Results for sheets that contain antimony, effective electron mass and mean nearest-neighbour distance

Calculated here with r2SCAN+D4 in VASP: effective electron mass and mean nearest-neighbour distance of 7 sheets that contain antimony, one row per crystal.

| crystal | form | electron mass (mₑ) | mean nearest-neighbour distance (Å) |
|---|---|---|---|
| Sb2AsPS8 | single layer | 0.54 | 2.1560 |
| Sb2TeSe2 | single layer | 0.12 | 2.8717 |
| Sb2AsPO8 | single layer | 1.03 | 1.6757 |
| Sb2Te2Se | 2 layers | 0.12 | 2.9839 |
| BiSbSe3 | single layer | 0.13 | 2.8554 |
| BiSbTe3 | 3 layers | 0.10 | 3.0604 |
| Sb2S3 | single layer | 0.17 | 2.7022 |

The largest effective electron mass in the table belongs to Sb2AsPO8 (1.03 mₑ), the smallest effective electron mass to BiSbTe3 (0.10 mₑ). Sorting by mean nearest-neighbour distance roughly reverses the order by effective electron mass, with a larger mean nearest-neighbour distance usually meaning a smaller effective electron mass. Those that contain tellurium, 3 in number, average an effective electron mass of 0.11 mₑ. For the other crystals the mean is 0.47 mₑ.